These 7 crystals that contain arsenic are listed with their volume per atom and formation energy, which we calculated with r2SCAN in VASP 6.6.1.

| crystal | structure | volume per atom (Å³) | formation energy (eV/atom) |
|---|---|---|---|
| Hf3Si3As8 | C2 | 22.289 | -0.33 |
| TaNbMo2As8 | Cm | 17.563 | -0.42 |
| Al2Ga2SbAs3 | Pmm2 | 24.324 | -0.44 |
| Sr4As2O | I4/mmm | 27.574 | -1.87 |
| Al2In4B2Sb3As5 | P1 | 25.129 | -0.08 |
| Zn2SnPbSb2As2 | Ama2 | 29.006 | -0.10 |
| Al3SbAs2 | Cmcm | 19.861 | -0.18 |

There is no clear pattern between volume per atom and formation energy across these crystals. The volume per atom spans from TaNbMo2As8, at 17.563 Å³, to Zn2SnPbSb2As2, at 29.006 Å³.